We calculate the minimum direct gap, electron affinity and ionisation energy of 12 films that contain sodium. We use PBE+D3(BJ) and run the calculations in VASP 6.6.1. The table below shows the results. Before these calculations we relax all structures with PBEsol.

```
crystal          crystal structure                     film  minimum direct gap (eV)  electron affinity (eV)  ionisation energy (eV)
Na3LiS4(11-20)               P-6m2                    6.5 Å                     1.31                   2.909                   4.168
Na2BrCl(110)                P4/mmm                   11.5 Å                     4.67                   1.889                   6.557
NaI(110)                         –  11 Å, Na at the surface                     3.19                   2.347                   5.537
Na3PS4(001)                  I-43m                    6.9 Å                     2.70                   3.285                   5.963
NaLiAl2Se4(110)             C222_1                   13.2 Å                     2.45                   3.016                   5.461
Na3Ag2I5(110)                    –  11 Å, Ag at the surface                     1.81                   4.406                   6.216
NaZnAs(100)                 P4/nmm                   10.3 Å                     0.20                   3.465                   3.663
Na3AlP2(001)                  Ibam                    9.0 Å                     1.32                   2.911                   3.957
NaZnP(100)                  P4/nmm                   10.0 Å                     0.61                   3.159                   3.774
Na3Ag2Cl5(010)                Immm                   11.0 Å                     2.16                   2.977                   5.136
NaBiS2(11-20)                 R-3m                   12.0 Å                     1.69                   3.107                   4.766
KNaLi2Te2(110)                Pmma                    9.3 Å                     2.06                   2.189                   4.248
```

The table shows a trend. The minimum direct gap is usually larger in crystals whose ionisation energy is higher. An exception is Na3Ag2I5(110) against NaLiAl2Se4(110): Na3Ag2I5(110) has the higher ionisation energy of the two (6.216 eV against 5.461 eV), yet its minimum direct gap of 1.81 eV is smaller than that of NaLiAl2Se4(110) (2.45 eV). At the top of the minimum direct gap scale stands Na2BrCl(110), with 4.67 eV. At the bottom stands NaZnAs(100), with 0.20 eV.